Table of minimum direct gap and ionisation energy, films with (100) faces

Listed: minimum direct gap and ionisation energy of 10 films with (100) faces. All values were calculated with PBE+D3 in VASP 6.6.1. Relaxation of the structures had been done with PBEsol in advance.

| crystal | crystal structure | film | minimum direct gap (eV) | ionisation energy (eV) |
|---|---|---|---|---|
| Ba2CdAs2(100) | Cmc2_1 | 9.1 Å | 0.548 | 3.4 |
| AlGaInSb3(100) | Imm2 | 11.1 Å | 0.600 | 4.5 |
| MgGeN2(100) | Pna2_1 | 5.5 Å | 1.623 | 4.9 |
| BaTe3(100) | P-42_1m | 15.8 Å | 0.997 | 4.9 |
| Al3As2P(100) | I-4m2 | 5.9 Å | 0.541 | 5.4 |
| Zn2NCl(100) | Pna2_1 | 9.1 Å | 1.982 | 5.7 |
| K2Na3Cl5(100) | I4/mmm | 4.2 Å | 4.566 | 6.3 |
| Al2O3(100) | C2/m | 22.9 Å | 4.550 | 6.8 |
| CdSO4(100) | Pmn2_1 | 6.5 Å | 3.440 | 7.6 |
| GeO2(100) | rutile | 8.9 Å | 2.238 | 8.4 |

- K2Na3Cl5(100) has the largest minimum direct gap (4.566 eV) and Al3As2P(100) the smallest minimum direct gap (0.541 eV).
- A higher ionisation energy tends to go with a larger minimum direct gap, though not in every case.
- GeO2(100) and K2Na3Cl5(100) run against this. GeO2(100) has the higher ionisation energy (8.4 eV against 6.3 eV), but its minimum direct gap, 2.238 eV, is smaller than the 4.566 eV of K2Na3Cl5(100).
- A mean minimum direct gap of 3.409 eV is found for the 3 crystals that contain oxygen, against 1.551 eV for the rest.